For 21 crystals of space group P4/mmm, mean nearest-neighbour distance and formation energy were calculated with PBE, using VASP. The table gives the results.

| crystal | mean nearest-neighbour distance (Å) | formation energy (eV/atom) |
|---|---|---|
| La2FeCoO6 | 2.072 | -2.3110 |
| Ca2TiSbO6 | 2.116 | -2.4556 |
| KScNb2O6 | 2.147 | -2.4887 |
| SrCrO2 | 2.151 | -2.1800 |
| ZrVN2 | 2.209 | -1.2595 |
| LiAlPb2O6 | 2.267 | -0.6593 |
| HfTaC2 | 2.271 | -0.8467 |
| LaPb2BiO6 | 2.361 | -1.3371 |
| BaCdF4 | 2.483 | -2.9809 |
| AlCo2Mo | 2.499 | -0.2967 |
| MoTeSe6 | 2.505 | 0.4439 |
| HfAlNi6 | 2.529 | -0.4919 |
| V6PdPt | 2.628 | -0.1733 |
| NiCu2Ag | 2.634 | 0.1283 |
| ZrTiGe2 | 2.676 | -0.5694 |
| LiZn | 2.687 | -0.1555 |
| Al5W3 | 2.718 | 0.0321 |
| Rb2NaBiCl6 | 2.850 | -1.5508 |
| Cd4Te2SeS | 2.889 | -0.3243 |
| MgZnAg6 | 2.890 | -0.0983 |
| Hg2Sn2Te3Se | 3.055 | -0.1678 |

Of all entries, Hg2Sn2Te3Se shows the largest mean nearest-neighbour distance (3.055 Å) and La2FeCoO6 the smallest (2.072 Å). As a rule, where the mean nearest-neighbour distance is larger, the formation energy is higher too. Against the trend, Rb2NaBiCl6 has a larger mean nearest-neighbour distance than AlCo2Mo, 2.850 Å against 2.499 Å, and a formation energy that is lower, -1.5508 eV/atom against -0.2967 eV/atom. Likewise, Cd4Te2SeS does not follow the rule when set against MoTeSe6. Its mean nearest-neighbour distance is larger (2.889 Å against 2.505 Å), but its formation energy is lower (-0.3243 eV/atom against 0.4439 eV/atom).